Below you'll find elastic constant C12, maximum zone-centre phonon frequency without LO shift and Debye temperature for 9 crystals that contain chromium. These are calculated values. I used MACE with MACE-MPA-0.

```
crystal,C12 (GPa),"max. phonon at Γ, no LO shift (cm⁻¹)",elastic Debye temperature (K)
CrMoN2 (P6_3/mmc),237.4,599,782.42
CrC (rock salt),246.4,187,724.88
Cr2AlB (P6_3/mmc),103.4,615,685.05
Cr3FeO6 (R3),87.5,574,606.13
Cr2Fe2C (P4/mmm),113.3,663,583.84
TiCrSiN (R3m),79.2,347,528.76
Cr4AlAuS8 (F-43m),73.0,375,343.30
VCr2AlSe6 (R3),33.7,272,315.32
CrPtSb2 (P-3m1),74.2,179,226.14
```

- Elastic constant C12 and Debye temperature tend to go together. Where the elastic constant C12 is higher, the Debye temperature is usually higher too.
- It doesn't hold for every pair. CrC has an elastic constant C12 of 246.4 GPa and CrMoN2 one of 237.4 GPa. Still, the Debye temperature of CrC (724.88 K) is lower than that of CrMoN2 (782.42 K).
- Of these crystals, 3 contain aluminium. Their mean elastic constant C12 is 70.0 GPa, against 139.7 GPa for the rest.
- Of all these crystals, CrC has the highest elastic constant C12 and VCr2AlSe6 the lowest. The values are 246.4 GPa and 33.7 GPa.